Films that contain carbon: work function and mean nearest-neighbour distance

The table lists the work function and mean nearest-neighbour distance of 12 films that contain carbon, all calculated with PBEsol in Quantum ESPRESSO.

```
crystal          crystal structure    film  work function (eV)  mean nearest-neighbour distance (Å)
Ti2CO(10-10)                  R-3m   3.5 Å                 3.1                                 1.97
Zr2CN(11-20)                  R-3m   9.8 Å                 3.1                                 2.22
V2C(10-10)               CdI2 type   7.5 Å                 3.3                                 1.97
HfTaNbC3(010)                 Imm2   6.7 Å                 3.4                                 2.18
HfNbC2(11-20)                P-6m2   4.8 Å                 3.8                                 2.12
TiTaVC3(110)                  I4mm   6.5 Å                 3.8                                 2.06
Ti4Al2CN(10-10)              P-3m1  13.0 Å                 3.8                                 2.23
Hf3C2N(001)                   Immm   9.7 Å                 3.9                                 2.21
Ta2CN(11-20)                  P3m1   4.8 Å                 4.0                                 2.01
LaC2(001)                   I4/mmm  13.1 Å                 4.1                                 1.71
Nb6C5N(10-10)                P-31m   4.6 Å                 4.2                                 2.07
Ta2VC3(001)                   Immm   4.6 Å                 4.3                                 2.12
```

Ti4Al2CN(10-10) has the largest mean nearest-neighbour distance in the table, 2.23 Å, while LaC2(001) has the smallest, 1.71 Å. In this table, work function and mean nearest-neighbour distance show no clear relation.